## Calculated maximum atomic spin moments for crystals that contain cobalt

This entry collects maximum atomic spin moments of 6 crystals that contain cobalt. We calculated everything with SCAN, using GPAW. The crystal structures were relaxed beforehand with r2SCAN. Mean atomic mass is worked out from the formula, not computed in the runs.

| crystal | structure | mean atomic mass (u) | max. spin moment of an atom (μB) |
|---|---|---|---|
| Ga2CoIr | P4/mmm | 97.6 | 1.14 |
| Ga4CoIr3 | Im-3m | 114.3 | 1.28 |
| TiTaCoRu | P4mm | 97.2 | 1.59 |
| Ba2CoWO6 | Fm-3m | 61.3 | 2.64 |
| Ba2CoMoO6 | Fm-3m | 52.6 | 2.66 |
| BaCaCoWO6 | F-43m | 51.6 | 2.66 |

In most cases the crystal with the larger maximum atomic spin moment has the lower mean atomic mass. Not every pair follows it. For Ga4CoIr3 the maximum atomic spin moment is 1.28 μB and for Ga2CoIr it is 1.14 μB, but the mean atomic mass of Ga4CoIr3 (114.3 u) is higher than that of Ga2CoIr (97.6 u). Among the crystals, 3 contain oxygen. Their mean maximum atomic spin moment is 2.65 μB, against 1.34 μB for the remaining ones.